# A table of minimum direct gap, mean nearest-neighbour distance and surface energy for films that contain tin

For 17 films that contain tin we calculated the minimum direct gap, mean nearest-neighbour distance and surface energy with PBE, using VASP, and the results are collected in the table below.

| crystal | crystal structure | film | minimum direct gap (eV) | mean nearest-neighbour distance (Å) | surface energy (J/m²) |
|---|---|---|---|---|---|
| PtSnSe4(110) | Imma | 5.4 Å | 0.23 | 2.5028 | 0.38 |
| SnTe(001) | rock salt | 9.6 Å | 0.37 | 3.1014 | 0.20 |
| SiSnC2(110) | I-42d | 6.7 Å | 0.55 | 1.9138 | 2.23 |
| TiSnS4(110) | Imma | 7.6 Å | 0.62 | 2.4012 | 0.25 |
| Cs2SnI4Br2(110) | Imm2 | 13.7 Å | 0.73 | 3.0528 | 0.04 |
| CdSnSb2(11-20) | R3m | 4.7 Å | 0.77 | 2.7875 | 0.27 |
| SnSe2(001) | Fd-3m | 5.5 Å | 0.79 | 2.6357 | 0.21 |
| Sn4PbSe5(100) | I4/mmm | 8.6 Å | 0.88 | 2.8185 | 0.19 |
| SnS2(001) | Fd-3m | 10.5 Å | 0.90 | 2.5479 | 0.29 |
| CdSnO3(001) | Pnma | 5.6 Å | 0.97 | 2.0846 | 0.96 |
| GeSnTeSe(11-20) | R3m | 4.2 Å | 1.08 | 2.7030 | 0.16 |
| SnS(010) | Pnma | 8.1 Å | 1.17 | 2.5633 | 0.32 |
| MgSnO2(100) | P4/nmm | 9.3 Å | 1.22 | 2.0587 | 0.62 |
| ZnSnO3(001) | C2/m | 7.7 Å | 1.66 | 1.9773 | 0.77 |
| SnO2(110) | I-42d | 6.2 Å | 1.69 | 2.0203 | 0.45 |
| SnSiO4(110) | I4_1/amd | 9.3 Å | 1.73 | 1.7367 | 0.95 |
| Sr2ZrSnO6(100) | I4/m | 8.7 Å | 2.53 | 2.1319 | 1.07 |

The highest surface energy in the table belongs to SiSnC2(110), at 2.23 J/m², while Cs2SnI4Br2(110) has the lowest, at 0.04 J/m². The mean nearest-neighbour distance and the surface energy broadly move in opposite directions: a larger mean nearest-neighbour distance usually comes with a lower surface energy. A counterexample is SnS(010), whose mean nearest-neighbour distance (2.5633 Å) is larger than that of TiSnS4(110) (2.4012 Å) but whose surface energy (0.32 J/m²) is higher than the value for TiSnS4(110) (0.25 J/m²).